Listed below are 11 films with (110) faces with their net spin moment per atom, work function and density of states near the Fermi level, as obtained from r2SCAN calculations in VASP. The crystal structures were relaxed beforehand with PBEsol.

| crystal | crystal structure | film | net moment per atom (μB) | work function (eV) | DOS within 0.2 eV of the Fermi level (states/eV per atom) |
|---|---|---|---|---|---|
| Co2NiPd(110) | Pmmm | 4.2 Å | 1.281 | 4.963 | 0.86 |
| FeNi(110) | P4/mmm | 10.5 Å | 1.804 | 4.581 | 0.77 |
| MnRh2Sn(110) | Heusler | 6.6 Å | 1.195 | 4.477 | 0.51 |
| CoNiPt(110) | I4mm | 7.4 Å | 1.029 | 5.016 | 1.02 |
| Fe2CoNi(110) | Pmmm | 8.1 Å | 2.019 | 4.944 | 0.95 |
| MnAu4(110) | I4/m | 13.7 Å | 0.880 | 4.848 | 0.31 |
| Ni(110) | fcc | 12.2 Å | 0.717 | 4.339 | 1.21 |
| FeCo(110) | CsCl type | 11.9 Å | 2.336 | 4.937 | 0.41 |
| Mn2RuSi(110) | F-43m | 4.0 Å | 2.002 | 4.362 | 0.51 |
| GaFe3(110) | Fm-3m | 6.0 Å | 1.935 | 4.756 | 0.67 |
| MnNi2Sn(110) | Heusler | 8.4 Å | 1.156 | 4.452 | 0.59 |

Across the table, the net spin moment per atom ranges from 0.717 μB for Ni(110) to 2.336 μB for FeCo(110). A relation between net spin moment per atom and density of states near the Fermi level cannot be made out from these values. Averaged over the 4 crystals that contain iron, the net spin moment per atom is 2.023 μB. Over the others it is 1.180 μB.